### Table of band gap and mean nearest-neighbour distance for crystals that contain tellurium

Values of band gap and mean nearest-neighbour distance for 11 crystals that contain tellurium follow. They were calculated with r2SCAN+D3(BJ) in the unnamed plane-wave code.

```
crystal	structure	band gap (eV)	mean nearest-neighbour distance (Å)
Bi8Te9	R-3m	0.0	3.09
VMo3Te2S6	Pm	0.0	2.44
Hg3TeS2	I-4m2	0.0	2.61
Pt3Te4Se2	C2/m	0.0	2.60
Hf3Te2	I4/mmm	0.0	2.93
GaGeTe3	P-31m	0.3	2.59
Hf3Te2Se2S2	C2	0.5	2.64
Bi5SbTe9	Cm	0.6	3.07
Bi4Te5Se	R3m	0.7	3.05
Cd3TeS2	I-4m2	1.0	2.59
SiTeS	Ima2	1.3	2.27
```

The mean nearest-neighbour distance hardly separates Pt3Te4Se2 (2.60 Å) from Cd3TeS2 (2.59 Å), while the band gap does, at 0.0 eV and 1.0 eV. These entries show no clear dependence of the band gap on the mean nearest-neighbour distance.